Calculations with CHGNet 0.3.0 in the chgnet package give the density and lattice parameter a of the 8 crystals of space group P-4m2 that contain phosphorus listed below. No calculation enters the mean atomic mass, which is fixed by the formula of each crystal.

\begin{tabular}{lrrr}
\hline
crystal & mean atomic mass (u) & density (g/cm³) & a (Å) \\
\hline
Li2FeCoP2 & 31.8 & 4.1 & 3.6822 \\
Ga2AsP & 61.3 & 4.6 & 3.9562 \\
GaAlP2 & 39.7 & 3.2 & 3.8972 \\
B2AsP & 31.9 & 4.2 & 3.2351 \\
GaInP2 & 61.6 & 4.4 & 4.0242 \\
Li2ZnCdP2 & 42.3 & 4.0 & 4.1972 \\
In2AsP & 83.9 & 5.0 & 4.3082 \\
Al2AsP & 40.0 & 3.0 & 3.9513 \\
\hline
\end{tabular}

The lattice parameter a ranges from 3.2351 Å for B2AsP to 4.3082 Å for In2AsP. Crystals with a higher mean atomic mass mostly have a larger lattice parameter a as well. Compare Ga2AsP with Li2ZnCdP2: a higher mean atomic mass for Ga2AsP (61.3 u against 42.3 u) comes with a smaller lattice parameter a (3.9562 Å against 4.1972 Å).